The table below lists the formation energy, Young's modulus and Debye temperature of 18 crystals that contain bromine, calculated with PET-OMat-S+D3(BJ) in UPET 0.3.1.

| crystal | structure | formation energy (eV/atom) | Young's modulus (GPa) | elastic Debye temperature (K) |
|---|---|---|---|---|
| Mg2AsBr | R3m | -0.758 | 26.9 | 200.39 |
| In2IBr | C2/m | -0.783 | 20.8 | 125.46 |
| InAgBr4 | P2_1/c | -0.877 | 23.2 | 139.93 |
| BaSbBr | Fdd2 | -1.083 | 25.8 | 138.99 |
| MgSn2I3Br3 | P31m | -1.084 | 24.9 | 144.26 |
| RbIn2AgBr8 | P-1 | -1.133 | 23.2 | 144.22 |
| KAgBr2 | P4/mmm | -1.157 | 26.4 | 163.10 |
| Cs2V2I3Br3 | P-6m2 | -1.311 | 17.1 | 120.73 |
| K2SnBr6 | Fm-3m | -1.476 | 18.7 | 142.82 |
| Cs4Sn3PbBr12 | Im-3m | -1.506 | 23.7 | 141.70 |
| Rb2SnBr6 | Fm-3m | -1.514 | 17.5 | 130.35 |
| Cs4SnPb3Br12 | Im-3m | -1.528 | 22.4 | 132.54 |
| KLaBrN | R3m | -1.534 | 54.1 | 244.14 |
| Cs2SnBr6 | Fm-3m | -1.564 | 14.4 | 112.85 |
| Cs4ZrHfIBr11 | Cm | -1.939 | 14.2 | 109.96 |
| Cs4ZrHfBr12 | R-3m | -1.975 | 15.4 | 114.89 |
| Cs2BrCl | R-3m | -2.130 | 14.7 | 118.56 |
| Cs2Ca2Br5Cl | I4/mmm | -2.320 | 31.8 | 187.39 |

- Among these crystals, KLaBrN shows the highest Young's modulus (54.1 GPa), while Cs4ZrHfIBr11 shows the lowest (14.2 GPa).
- In most cases, a crystal with a higher Young's modulus than another also has the higher Debye temperature of the two.
- Against this tendency, the Debye temperature of BaSbBr is lower than that of RbIn2AgBr8, 138.99 K as opposed to 144.22 K, even though BaSbBr has the higher Young's modulus of the two (25.8 GPa as opposed to 23.2 GPa).
- Separating the 3 crystals that contain potassium from the rest gives mean Young's modulus values of 33.1 GPa and 21.1 GPa respectively.